## Bulk modulus, band gap, lattice parameter c and volume per atom of crystals of space group P4/nmm that contain antimony

All values of bulk modulus, band gap, lattice parameter c and volume per atom in this table come from PBEsol calculations performed with Quantum ESPRESSO on 8 crystals of space group P4/nmm that contain antimony.

| crystal | bulk modulus (GPa) | band gap (eV) | c (Å) | volume per atom (Å³) |
|---|---|---|---|---|
| SrZnSbF | 52 | 0.00 | 9.2893 | 21.1 |
| KZnSb | 27 | 0.00 | 7.9522 | 27.7 |
| CaZnSbF | 56 | 0.28 | 9.0926 | 19.3 |
| KMnSb | 27 | 0.61 | 8.1335 | 27.3 |
| LiBeSb | 43 | 0.63 | 6.4865 | 17.5 |
| RbMnSb | 21 | 0.67 | 8.5222 | 29.6 |
| NaMgSb | 29 | 1.03 | 7.6230 | 26.9 |
| KMgSb | 25 | 1.31 | 8.1558 | 30.9 |

Across the table, the bulk modulus ranges from 21 GPa for RbMnSb to 56 GPa for CaZnSbF. Crystals with a larger volume per atom tend to have a lower bulk modulus. Compared with LiBeSb, SrZnSbF has a larger volume per atom (21.1 Å³ vs. 17.5 Å³) and still a higher bulk modulus (52 GPa vs. 43 GPa), contrary to the trend. Splitting the table into the 3 crystals that contain zinc and the rest gives mean values of bulk modulus of 45 GPa and 29 GPa, respectively.